Calculated formation energy and volume per atom for crystals of space group P4mm

The values in this table were calculated, not taken from elsewhere: formation energy and volume per atom for 16 crystals of space group P4mm, from PBE runs in Quantum ESPRESSO. I took the mean atomic mass directly from the formula, as it did not come out of the calculations.

```
crystal	formation energy (eV/atom)	volume per atom (Å³)	mean atomic mass (u)
ScMoN3	-0.7154	13.45	36.59
AlNi2Sb	-0.2074	15.01	66.53
ScTiN2	-1.8166	10.45	30.21
FeCu3Sb2	0.1313	16.48	81.67
ZrInAuPd	-0.5099	19.71	127.36
AlCuO2	-1.2743	10.93	30.63
HfTiPb2O6	-2.4034	13.91	73.68
Cu3Te2	-0.0123	20.02	89.17
In2SbAs	0.0003	26.86	106.58
FeCo2Pd	0.0046	12.39	70.03
AlCoNiPt	-0.3043	12.64	84.92
Ba2HfTiO6	-3.2317	14.16	59.70
TiAlNiRu	-0.6543	13.57	58.65
WSO6	-1.2387	12.77	38.99
MnFeCoPd	0.0361	13.10	69.03
CsTlHBr	-0.6390	38.94	104.55
```

Crystals with a higher mean atomic mass mostly had a larger volume per atom as well. This did not hold for AlCoNiPt compared with Ba2HfTiO6. With a higher mean atomic mass of 84.92 u against 59.70 u, AlCoNiPt still had a smaller volume per atom, 12.64 Å³ against 14.16 Å³. Another exception was FeCo2Pd. Its mean atomic mass of 70.03 u was higher than the 36.59 u of ScMoN3, but its volume per atom, 12.39 Å³, was smaller than the 13.45 Å³ of ScMoN3.